The table lists the isotopically pure lattice thermal conductivity at 300 K, formation energy and minimum optical phonon frequency of 13 crystals that contain phosphorus, calculated with r2SCAN in the unnamed plane-wave code.

| crystal | lattice thermal conductivity at 300 K, single isotopes (W/(m K)) | formation energy (eV/atom) | min. optical phonon at Γ (cm⁻¹) |
|---|---|---|---|
| Ga6SbP5 (P3m1) | 33 | −0.413 | 39.5 |
| Al3GaIn2P6 (P3m1) | 36 | −0.549 | 43.5 |
| In3AsP2 (P-4m2) | 32 | −0.376 | 43.6 |
| Al5Sb3P2 (R3m) | 27 | −0.373 | 43.9 |
| Al2In3P5 (R3m) | 29 | −0.496 | 44.2 |
| Ga4SbAs2P (R3m) | 25 | −0.370 | 44.7 |
| AlGa5As2P4 (P3m1) | 28 | −0.347 | 45.0 |
| Al6SbP5 (P3m1) | 39 | −0.612 | 47.4 |
| In4SbAsP2 (I-42m) | 17 | −0.316 | 56.1 |
| Al5As3P2 (R3m) | 55 | −0.672 | 58.2 |
| Ga2In3P5 (Imm2) | 39 | −0.417 | 62.2 |
| MgSnAsP (I2_12_12_1) | 14 | −0.415 | 79.2 |
| AlInBP3 (Cm) | 27 | −0.331 | 99.2 |

The highest formation energy belongs to In4SbAsP2 (−0.316 eV/atom), the lowest to Al5As3P2 (−0.672 eV/atom). The table shows a tendency for the formation energy to decrease as the isotopically pure lattice thermal conductivity at 300 K increases.

AlGa5As2P4 departs from this tendency: its isotopically pure lattice thermal conductivity at 300 K is higher than that of MgSnAsP (28 W/(m K) against 14 W/(m K)), yet its formation energy is higher (−0.347 eV/atom against −0.415 eV/atom). Among the 7 crystals that contain aluminium, the mean formation energy is −0.483 eV/atom, against −0.385 eV/atom for all other entries.